Films with (110) faces that contain cobalt: work function, surface energy and net spin moment per atom

We report work function, surface energy and net spin moment per atom of 6 films with (110) faces that contain cobalt, all computed with PBE using VASP 6.6.1.

```
crystal       crystal structure    film  work function (eV)  surface energy (J/m²)  net moment per atom (μB)
ScTaCo2(110)             P4/mmm   8.7 Å                 3.9                   1.65                     0.147
Zn2CoAu(110)             P4/mmm   6.6 Å                 4.7                   1.07                     0.244
BeCo(110)             CsCl type   5.5 Å                 5.0                   2.74                     0.349
CoCu2(110)             fluorite   7.8 Å                 4.5                   1.07                     0.618
CoAu(110)                P4/mmm   9.8 Å                 4.8                   1.31                     0.912
Co(110)                     fcc  15.0 Å                 4.4                   2.41                     1.692
```

Co(110) has the largest net spin moment per atom (1.692 μB), ScTaCo2(110) the smallest (0.147 μB). Here the surface energy does not follow the net spin moment per atom in any evident way.